Net spin moment per atom and band gap of films that contain cadmium

For 8 films that contain cadmium, we calculated the net spin moment per atom and band gap with PBE, using GPAW. The results are collected in the table below.

```
crystal          crystal structure                     film  net moment per atom (μB)  band gap (eV)
Mn2Cd3(001)                      –  11 Å, Mn at the surface                     1.705          0.000
Mn2CdO3(110)                     –   9 Å, Cd at the surface                     1.428          0.000
MnCdTe2(11-20)                 R3m                    6.9 Å                     1.250          0.273
MnCdS2(11-20)                  R3m                    4.1 Å                     1.250          0.601
MnCdPI(11-20)                 P3m1                    3.9 Å                     1.250          0.440
LiCdFe2As2(100)                  –   8 Å, Cd at the surface                     0.645          0.000
SrCdFeO4(001)                    –  12 Å, Cd at the surface                     0.466          0.000
Ti4GaCdSi2(010)                  –  10 Å, Cd at the surface                     0.209          0.000
```

We see no clear connection between the net spin moment per atom and the band gap among these crystals.